Indium-doped crystals: computed maximum atomic spin moment, substitution energy and change in volume per atom

We calculate the maximum atomic spin moment, substitution energy and change in volume per atom of 10 indium-doped crystals with PBEsol, using the unnamed code, and collect the results in the table below.

\begin{tabular}{lrrrrr}
\hline
crystal & crystal structure & defect & max. spin moment of an atom (μB) & substitution energy (eV) & change in volume (\%) \\
\hline
Sr2TiFeO6 & P4/mmm & In-doped, cell of 40 atoms & 2.6 & 6.46 & 2.360 \\
MgSnO3 & R-3 & In-doped, cell of 40 atoms & 0.1 & 2.61 & 0.478 \\
Si2SnO6 & C2 & In-doped, cell of 36 atoms & 0.1 & 2.42 & 1.304 \\
SiGe4SnN8 & I-4 & In-doped, cell of 28 atoms & 0.2 & 2.00 & 2.932 \\
TiZnO3 & R3c & In-doped, cell of 40 atoms & 0.1 & 1.20 & 1.361 \\
Co & fcc & In-doped, cell of 27 atoms & 1.7 & 0.75 & 2.817 \\
Mn2CrTe3 & C2/m & In-doped, cell of 24 atoms & 3.9 & 0.36 & 5.053 \\
PbO2 & Pa-3 & In-doped, cell of 24 atoms & 0.1 & -0.21 & -0.647 \\
Fe8Co3Ni & Pm-3m & In-doped, cell of 24 atoms & 2.7 & -0.41 & 2.421 \\
CoF2 & P4\_2/mnm & In-doped, −1.6\% biaxial strain in the (001) plane, cell of 24 atoms & 2.5 & -1.09 & 2.552 \\
\hline
\end{tabular}

In most cases a larger change in volume per atom comes with a larger maximum atomic spin moment. In-doped SiGe4SnN8 departs from this tendency. Its change in volume per atom is larger than that of In-doped Sr2TiFeO6 (2.932 % against 2.360 %), but its maximum atomic spin moment is smaller (0.2 μB against 2.6 μB).

In-doped Mn2CrTe3 gives the largest change in volume per atom, 5.053 %. At the other end, In-doped PbO2 gives −0.647 %. Grouping the 5 crystals that contain oxygen gives a mean change in volume per atom of 0.971 %. Outside this group the mean is 3.155 %. The defect energies refer to neutral defects, with atoms exchanged with the pure elements.